The following table gives the work function, mean nearest-neighbour distance, surface energy and band gap of 13 films with (010) faces that contain arsenic, as calculated in VASP with PBEsol.

| crystal | crystal structure | film | work function (eV) | mean nearest-neighbour distance (Å) | surface energy (J/m²) | band gap (eV) |
|---|---|---|---|---|---|---|
| AlB3As2P2(010) | Cm | 5.1 Å | 5.255 | 2.018 | 1.1 | 0.0 |
| B3SbAs2(010) | Imm2 | 5.2 Å | 5.093 | 2.092 | 1.6 | 0.0 |
| Al2GaSb2As(010) | Imm2 | 6.4 Å | 4.943 | 2.549 | 0.7 | 0.0 |
| Si2As2O(010) | Cmc2_1 | 9.5 Å | 4.826 | 1.937 | 0.6 | 0.0 |
| Ta2AsP(010) | Imm2 | 6.8 Å | 4.779 | 2.502 | 2.7 | 0.0 |
| Ga5Sb4As(010) | Cm | 6.4 Å | 4.718 | 2.569 | 0.6 | 0.0 |
| TaNb3As2P2(010) | Cm | 6.8 Å | 4.715 | 2.471 | 2.7 | 0.0 |
| Ga3SbAs2(010) | Imm2 | 6.2 Å | 4.708 | 2.487 | 0.7 | 0.0 |
| Nb2AsP(010) | Imm2 | 8.5 Å | 4.625 | 2.506 | 2.8 | 0.0 |
| HfMoAs4(010) | Cm | 10.1 Å | 4.496 | 2.554 | 1.6 | 0.0 |
| TaAsO(010) | P2_1/c | 8.4 Å | 4.386 | 2.154 | 1.0 | 0.0 |
| In2SbAs(010) | Cm | 8.5 Å | 4.363 | 2.748 | 0.4 | 0.0 |
| CrFeAs2(010) | Pmc2_1 | 18.1 Å | 3.870 | 2.331 | 2.0 | 0.0 |

The highest surface energy in the table belongs to Nb2AsP(010) (2.8 J/m²), and the lowest belongs to In2SbAs(010) (0.4 J/m²). No consistent pattern links the surface energy to the mean nearest-neighbour distance here.